## Computed values of band gap and surface energy: films with (001) faces that contain cadmium

For each of 8 films with (001) faces that contain cadmium, the table gives band gap and surface energy. The values come from calculations with r2SCAN, carried out in GPAW.

| crystal | crystal structure | film | band gap (eV) | surface energy (J/m²) |
|---|---|---|---|---|
| Cd(001) | I4/mmm | 4.3 Å | 0.00 | 0.8 |
| CdO(001) | rock salt | 9.4 Å | 0.24 | 0.8 |
| Cd4HgO5(001) | I4/m | 9.4 Å | 0.00 | 0.7 |
| Cd3Se2S(001) | Immm | 5.9 Å | 0.00 | 0.7 |
| Cd2P3I(001) | C2/c | 3.7 Å | 1.49 | 0.4 |
| CdCl2(001) | Pnnm | 9.7 Å | 3.07 | 0.4 |
| Na4ZnCdS4(001) | I222 | 21.8 Å | 2.69 | 0.3 |
| CdSb(001) | Pbca | 8.5 Å | 1.04 | 0.3 |

The table shows a tendency for the surface energy to be lower in crystals whose band gap is larger. An exception is CdO(001): its band gap is larger than that of Cd4HgO5(001) (0.24 eV against 0.00 eV), but its surface energy is higher (0.8 J/m² against 0.7 J/m²).